Here I collect 13 point defects in crystals that contain zinc together with their outward shift of the neighbours, gap between filled and empty levels and maximum shift of a host atom. All values come from my own PBEsol calculations in VASP 6.6.1.

```
crystal       crystal structure                                                                                        defect  mean outward shift of neighbours (Å)  gap between filled and empty levels (eV)  max. shift of a host atom (Å)
Mg3Zn3Cd2Se8               Cmm2                                             Mg-on-Cd antisite (site 1 of 2), cell of 32 atoms                                -0.056                                     1.524                           0.07
Na2MgZnAs2                P-4m2                           Na vacancy, −2% biaxial strain in the (001) plane, cell of 23 atoms                                -0.049                                     0.000                           0.12
Zn3Cd3SeS5                 P3m1                                             Zn-on-Cd antisite (site 3 of 3), cell of 36 atoms                                -0.162                                     0.546                           0.17
ZnCdO2                    P-4m2                  Zn-on-Cd antisite, −2.4% biaxial strain in the (001) plane, cell of 32 atoms                                -0.184                                     0.000                           0.18
ZnHgS2                      R3m                                                           Zn-on-Hg antisite, cell of 28 atoms                                -0.180                                     0.508                           0.21
Zn2SnO4                  spinel                                                                  Sn vacancy, cell of 27 atoms                                 0.210                                     0.000                           0.21
MgZn4O5                     I-4                                                                  Zn vacancy, cell of 29 atoms                                 0.208                                     0.000                           0.22
ZnBe3O4                   I-42m    Zn-on-Be antisite (site 2 of 2), +0.5% biaxial strain in the (001) plane, cell of 32 atoms                                 0.220                                     3.965                           0.22
MgZn3SeS3                   R3m                                           Zn vacancy (next to 3 S and 1 Se), cell of 31 atoms                                -0.071                                     0.000                           0.29
MgZnO2                   Pmc2_1                                                     O vacancy (site 1 of 2), cell of 31 atoms                                -0.123                                     2.194                           0.30
MgZn2Te3                   P3m1                                                    Zn vacancy (site 1 of 2), cell of 23 atoms                                -0.138                                     0.000                           0.35
ZnCdSe2                     R3m  Se vacancy (next to 3 Cd and 1 Zn), +2% biaxial strain in the (0001) plane, cell of 27 atoms                                -0.351                                     1.280                           0.66
Zn3P2S8                   P-4n2                                                    Zn vacancy (site 1 of 2), cell of 25 atoms                                 0.199                                     1.866                           0.79
```

If there is a connection between gap between filled and empty levels and maximum shift of a host atom in these crystals, the table does not show it clearly.